Films with (11-20) faces, with calculated electron affinity, band gap and ionisation energy

For 13 films with (11-20) faces, the electron affinity, band gap and ionisation energy were calculated with LAK, using VASP 6.6.1. The results are given in the following table. Structural relaxation had been carried out earlier with PBEsol, not with the method of these calculations.

\begin{tabular}{lrrrrr}
\hline
crystal & crystal structure & film & electron affinity (eV) & band gap (eV) & ionisation energy (eV) \\
\hline
GeS(11-20) & R3m & 22.6 Å & 3.8 & 0.71 & 4.526 \\
InAgO2(11-20) & R-3m & 6.6 Å & 4.4 & 0.94 & 5.345 \\
YHSe(11-20) & P-6m2 & 3.8 Å & 4.5 & 1.54 & 5.988 \\
Pb3SeS2(11-20) & P-3m1 & 4.2 Å & 2.9 & 2.00 & 4.923 \\
NaBeAs(11-20) & P6\_3/mmc & 3.8 Å & 2.4 & 2.02 & 4.422 \\
Si3Sn(11-20) & P3m1 & 8.0 Å, H-capped & 2.9 & 2.04 & 4.977 \\
Mg2AsCl(11-20) & R3m & 4.4 Å & 3.5 & 2.04 & 5.579 \\
MgZnCd3Te5(11-20) & R3m & 6.8 Å & 3.4 & 2.11 & 5.495 \\
CdPbTeSe(11-20) & P3m1 & 4.6 Å & 3.1 & 2.22 & 5.275 \\
Si(11-20) & P6\_3/mmc & 7.6 Å, H-capped & 3.0 & 2.23 & 5.198 \\
AlBN2(11-20) & P3m1 & 4.3 Å & 2.8 & 2.39 & 5.149 \\
CsInO2(11-20) & P6\_3/mmc & 6.8 Å & 1.8 & 2.62 & 4.395 \\
MgO(11-20) & P6\_3/mmc & 8.7 Å & 2.1 & 3.57 & 5.644 \\
\hline
\end{tabular}

Of all entries, MgO(11-20) has the largest band gap (3.57 eV) and GeS(11-20) the smallest (0.71 eV). A larger band gap mostly goes together with a smaller electron affinity in this table. Compared with NaBeAs(11-20), CdPbTeSe(11-20) has a larger band gap, 2.22 eV against 2.02 eV. Its electron affinity, however, is larger: 3.1 eV against 2.4 eV. Averaged over the 3 crystals that contain magnesium, the band gap is 2.57 eV, against 1.87 eV for the remaining crystals.